The band gaps listed here for 7 crystals of space group R3 are calculated values (LDA (VWN), FLEUR). Before the property calculations, each structure was relaxed with PBE. The mean atomic mass is taken from the formula, not computed.

| crystal | band gap (eV) | mean atomic mass (u) |
|---|---|---|
| Al4Ni3Pt | 0.000 | 60 |
| Ga4Ni3Pt | 0.000 | 81 |
| AlGa2InO6 | 2.285 | 38 |
| In4Ni3Pt | 0.000 | 104 |
| YAl2InO6 | 3.123 | 35 |
| Ga3InO6 | 1.747 | 42 |
| Al3GaS6 | 1.690 | 34 |

If the table is split, the 3 crystals that contain nickel come to a mean band gap of 0.000 eV, the rest to 2.211 eV. A larger band gap generally goes with a lower mean atomic mass here, though not in every case. The tendency fails for AlGa2InO6 compared with Al3GaS6. Its band gap is larger (2.285 eV against 1.690 eV), but its mean atomic mass is higher (38 u against 34 u).